Density of states near the Fermi level and maximum atomic spin moment of point defects in crystals that contain oxygen

The values in the table were obtained from PBEsol calculations in SIESTA 5.4.2 and cover the density of states near the Fermi level and maximum atomic spin moment of 7 point defects in crystals that contain oxygen. Before these calculations, the structures were relaxed with r2SCAN.

```
crystal     crystal structure                                      defect  DOS within 0.4 eV of the Fermi level (states/eV per atom)  max. spin moment of an atom (μB)
Fe2O3                    R-3c                                     8.33% P                                                       0.86                               3.6
VO2                  P4_2/mnm                  Rh-doped, cell of 24 atoms                                                       0.48                               1.0
NbCrO4                  I-4m2                                       25% N                                                       0.41                               2.0
Sr2TiFeO6               Fm-3m                  Ca-doped, cell of 40 atoms                                                       0.37                               1.8
Ba2NbFeO6              P4/mmm                                    16.7% Cl                                                       0.26                               3.4
Zn2CdCuO4                P3m1                                       25% F                                                       0.24                               0.0
Ba3FeBi2O9              P-3m1  O vacancy (next to 2 Bi), cell of 29 atoms                                                       0.16                               3.3
```

Comparing the density of states near the Fermi level with the maximum atomic spin moment gave no clear pattern for the crystals in the table. Splitting the table gave a mean maximum atomic spin moment of 3.0 μB for the 4 crystals that contain iron and of 1.0 μB for the rest.